## On the net spin moment per atom and band gap of crystals of space group R3

SCAN calculations in VASP 6.6.1 give the net spin moment per atom and band gap shown below for 13 crystals of space group R3. Structures were relaxed beforehand with PBE.

```
crystal,net moment per atom (μB),band gap (eV)
MnFeSb2O6,0.790,0.0
MnFeBi2O6,0.759,0.0
ScFeBi2O6,0.500,1.8
LaFeBi2O6,0.500,1.9
AlFeBi2O6,0.500,1.7
Ti2Ni2N3F3,0.400,1.4
CoIrW3Mo3,0.334,0.0
CrAl3O6,0.300,3.7
La2RuBiO6,0.100,0.0
ScRuBi2O6,0.100,0.0
LaRuBi2O6,0.100,0.0
TiFe2BiO6,0.005,0.0
AlFe2BiO6,0.000,1.3
```

MnFeSb2O6 shows the largest net spin moment per atom here (0.790 μB), while AlFe2BiO6 shows the smallest (0.000 μB). Sorting by the band gap gives no clear trend in the net spin moment per atom. Crystals that contain ruthenium (3 in all) average 0.100 μB in net spin moment per atom, against 0.409 μB for the remaining ones.